Calculated work function and mean nearest-neighbour distance of films with (100) faces

Listed below are 12 films with (100) faces together with their work function and mean nearest-neighbour distance, as calculated with PBE in the unnamed code.

| crystal | crystal structure | film | work function (eV) | mean nearest-neighbour distance (Å) |
|---|---|---|---|---|
| Y2Sc2InN5(100) | C2/m | 14.4 Å | 3.09 | 2.2110 |
| NiRu2Si6(100) | Immm | 5.8 Å | 4.77 | 2.3592 |
| Sr4As2O(100) | – | 7 Å, Sr at the surface | 2.93 | 2.7529 |
| Cu3Sb(100) | – | 9 Å, Cu at the surface | 4.33 | 2.5908 |
| CuAuSn4Bi4(100) | C2 | 6.6 Å | 3.82 | 2.7248 |
| CoNi2Si6(100) | I4/mmm | 7.6 Å | 4.88 | 2.3219 |
| GaIn5Pt3(100) | I-4m2 | 9.1 Å | 4.29 | 2.6955 |
| WO2(100) | rutile | 10.0 Å | 5.89 | 1.9385 |
| ZnSnN2(100) | Pca2_1 | 14.8 Å | 5.00 | 2.0216 |
| Mn2AlB2(100) | Cmmm | 5.8 Å | 4.48 | 2.0068 |
| YNi2Ge2(100) | I4/mmm | 4.1 Å | 4.35 | 2.3982 |
| IrO2(100) | – | 9 Å, O at the surface | 6.27 | 1.9629 |

Of the crystals in the table, Sr4As2O(100) has the largest mean nearest-neighbour distance, at 2.7529 Å, and WO2(100) the smallest, at 1.9385 Å. Crystals with a larger work function mostly show a smaller mean nearest-neighbour distance, even if a few do not follow this pattern. One exception is Cu3Sb(100): its work function of 4.33 eV is larger than that of Y2Sc2InN5(100) (3.09 eV), but its mean nearest-neighbour distance, 2.5908 Å, is larger than the 2.2110 Å of Y2Sc2InN5(100).